# Table of maximum gap near the Fermi level and maximum atomic spin moment for point defects in crystals that contain aluminium

The table lists the maximum gap near the Fermi level and maximum atomic spin moment of 6 point defects in crystals that contain aluminium. All values were calculated with WC in Quantum ESPRESSO 7.5. The crystal structures were relaxed beforehand with a different method, r2SCAN.

```
crystal       crystal structure                               defect  max. gap near the Fermi level (eV)  max. spin moment of an atom (μB)
CaAl2O4                  P2_1/m           Sc-doped, cell of 28 atoms                                4.25                             0.469
ZnAl2O4                  spinel           Se-doped, cell of 56 atoms                                2.76                             0.282
YAlO3                      Pnma           Pb-doped, cell of 40 atoms                                2.43                             0.158
MgAl2Ga2CdO8               Imm2  Mg-on-Al antisite, cell of 28 atoms                                2.84                             0.133
Al2GaInN4                 P-42m           Pb-doped, cell of 32 atoms                                0.87                             0.130
YAlN2                      R-3m           Hg-doped, cell of 28 atoms                                0.92                             0.105
```

Crystals with a larger maximum gap near the Fermi level mostly have a larger maximum atomic spin moment. The Mg-on-Al antisite in MgAl2Ga2CdO8 is an exception. Its maximum gap near the Fermi level is larger than that of Se-doped ZnAl2O4 (2.84 eV against 2.76 eV). But its maximum atomic spin moment is smaller: 0.133 μB against 0.282 μB. The maximum atomic spin moment ranges from 0.105 μB for Hg-doped YAlN2 to 0.469 μB for Sc-doped CaAl2O4.